## Band gap, volume per atom, formation energy and density calculated for crystals that contain antimony

I calculated the band gap, volume per atom, formation energy and density of 8 crystals that contain antimony with r2SCAN+D3(BJ), using VASP 6.6.1, and collected the results in the following table.

| crystal | structure | band gap (eV) | volume per atom (Å³) | formation energy (eV/atom) | density (g/cm³) |
|---|---|---|---|---|---|
| SbSI | Pnma | 1.900 | 30.1 | -0.531 | 5.16 |
| Al8Sb4As3P | I-4m2 | 1.015 | 25.4 | -0.374 | 3.92 |
| In3SbTe6 | Pm | 0.000 | 31.9 | -0.325 | 6.41 |
| BiSb5Te7Se2 | Cm | 0.273 | 32.0 | -0.178 | 6.46 |
| Sb2AsTe2 | C2/m | 0.000 | 30.4 | -0.050 | 6.27 |
| TaSbI | P-6m2 | 0.000 | 26.3 | 0.011 | 9.04 |
| HgSbAs | C2/m | 0.000 | 27.0 | 0.111 | 8.16 |
| B7SbP8 | Pmm2 | 0.000 | 16.9 | 0.249 | 2.73 |

I found that a larger band gap usually went together with a lower formation energy. An exception to this was BiSb5Te7Se2: its band gap (0.273 eV) was larger than that of In3SbTe6 (0.000 eV), but its formation energy (-0.178 eV/atom) was higher than that of In3SbTe6 (-0.325 eV/atom). The highest formation energy in the table was found for B7SbP8, at 0.249 eV/atom, while the lowest formation energy was that of SbSI, at -0.531 eV/atom.